The surface energy and mean nearest-neighbour distance of films with (11-20) faces, as calculated

Below are the surface energy and mean nearest-neighbour distance of 12 films with (11-20) faces, all calculated with SevenNet-l3i5 in SevenNet.

| crystal | crystal structure | film | surface energy (J/m²) | mean nearest-neighbour distance (Å) |
|---|---|---|---|---|
| LiNbO3(11-20) | R3c | 5.2 Å | 0.7 | 1.88 |
| MgFeB4(11-20) | P6/mmm | 7.5 Å | 1.6 | 1.91 |
| HfMoN2(11-20) | P-6m2 | 4.5 Å | 1.6 | 2.05 |
| YScInN3(11-20) | P3m1 | 5.0 Å | 1.9 | 2.16 |
| CoNiSi4(11-20) | R-3m | 3.8 Å | 1.5 | 2.27 |
| Ga3SbAsP(11-20) | P3m1 | 4.1 Å | 0.4 | 2.41 |
| Al3In2As3P2(11-20) | R3m | 6.2 Å | 0.6 | 2.45 |
| NaS(11-20) | P6_3/mmc | 6.8 Å | 0.4 | 2.46 |
| Ga3In2As5(11-20) | R3m | 8.4 Å | 0.4 | 2.50 |
| ZnCdTeSe(11-20) | R3m | 6.6 Å | 0.3 | 2.54 |
| Li4Mg2GaAu(11-20) | R3m | 11.5 Å | 0.5 | 2.73 |
| InSb(11-20) | wurtzite | 4.7 Å | 0.3 | 2.84 |

Broadly speaking, a crystal with a higher surface energy has a smaller mean nearest-neighbour distance, but the pattern is not strict. Against this, YScInN3(11-20) has a higher surface energy than LiNbO3(11-20) (1.9 J/m² against 0.7 J/m²), while its mean nearest-neighbour distance is larger: 2.16 Å against 1.88 Å. Comparing Li4Mg2GaAu(11-20) with Ga3SbAsP(11-20) also breaks the pattern. With 0.5 J/m², Li4Mg2GaAu(11-20) has the higher surface energy of the two (against 0.4 J/m² for Ga3SbAsP(11-20)), while its mean nearest-neighbour distance of 2.73 Å is larger than the 2.41 Å of Ga3SbAsP(11-20).